**Crystals of space group Pmm2 that contain nitrogen: lattice parameter c and band gap**

Table 1 lists the lattice parameter c and band gap of 11 crystals of space group Pmm2 that contain nitrogen, calculated at the PBE+D3(BJ) level with Quantum ESPRESSO. Unlike the other columns, the mean atomic mass is obtained from the formula rather than from the calculations.

| crystal | c (Å) | band gap (eV) | mean atomic mass (u) |
|---|---|---|---|
| AlGaB2N4 | 5.0827 | 2.34 | 21.8 |
| AlB7N8 | 4.5297 | 2.05 | 13.4 |
| AlGaIn2N4 | 6.1753 | 0.35 | 47.8 |
| GaB3P2N2 | 5.3544 | 0.28 | 24.0 |
| InB3PN3 | 5.2866 | 0.18 | 27.5 |
| AlIn3N4 | 6.1791 | 0.00 | 53.4 |
| InB3P2N2 | 5.6119 | 0.00 | 29.7 |
| AlP3N4 | 4.5834 | 0.00 | 22.0 |
| B7SbN8 | 4.7677 | 0.00 | 19.3 |
| AlGaP2N4 | 6.5266 | 0.00 | 26.8 |
| B3SbN4 | 6.1721 | 0.00 | 26.3 |

A higher mean atomic mass is, for most entries, accompanied by a larger lattice parameter c. One departure from this trend involves AlGaIn2N4 and AlGaP2N4: although the mean atomic mass of AlGaIn2N4 is higher (47.8 u versus 26.8 u), its lattice parameter c, 6.1753 Å, is smaller than that of AlGaP2N4, 6.5266 Å. Nor does the tendency hold for InB3PN3 and B3SbN4. Here the mean atomic mass of InB3PN3, 27.5 u, is higher than the 26.3 u of B3SbN4, but the corresponding lattice parameter c values are 5.2866 Å and 6.1721 Å, so the lattice parameter c of InB3PN3 is smaller.